This table gives calculated Debye temperature, mean nearest-neighbour distance, Young's modulus and formation energy for 12 crystals of three elements. The method is PET-OMAD-S, and the calculations were done in UPET.

```
crystal   structure  elastic Debye temperature (K)  mean nearest-neighbour distance (Å)  Young's modulus (GPa)  formation energy (eV/atom)
VMoN2          R-3m                          518.0                               2.0669                  227.7                      -0.725
TaMoN          P3m1                          405.9                               2.1192                  273.2                      -0.653
Al3As2P          Cc                          399.6                               2.4003                   95.9                      -0.475
AlCuRh2      P4/mmm                          415.7                               2.5488                  216.1                      -0.516
GaCdCu         Pmmm                          252.5                               2.5525                   79.6                       0.010
BaPd2P2      I4/mmm                          307.5                               2.5928                  116.2                      -0.799
Cu3Au2Sn         C2                          194.4                               2.6448                   73.7                      -0.018
BaCu2Se2     I4/mmm                          227.3                               2.6469                   62.9                      -0.875
Ga2TeS         R-3m                          213.2                               2.7121                   49.6                      -0.283
TiCdBi2         R3m                          101.4                               2.8503                   20.3                       0.219
La4P3N        Pm-3m                          263.4                               2.9253                   78.5                      -1.216
Y3Zn2Ag       P-3m1                          247.7                               3.0434                   72.1                      -0.351
```

As a rule here, the Debye temperature is higher in crystals whose Young's modulus is higher. Cu3Au2Sn and BaCu2Se2 go against this. Although Cu3Au2Sn has the higher Young's modulus of the two (73.7 GPa and 62.9 GPa), its Debye temperature of 194.4 K is lower than the 227.3 K of BaCu2Se2. The mean Young's modulus is 193.1 GPa for the 3 crystals that contain nitrogen and 87.4 GPa for all others. At one end of the Young's modulus column stands TaMoN with 273.2 GPa. At the other end stands TiCdBi2 with 20.3 GPa.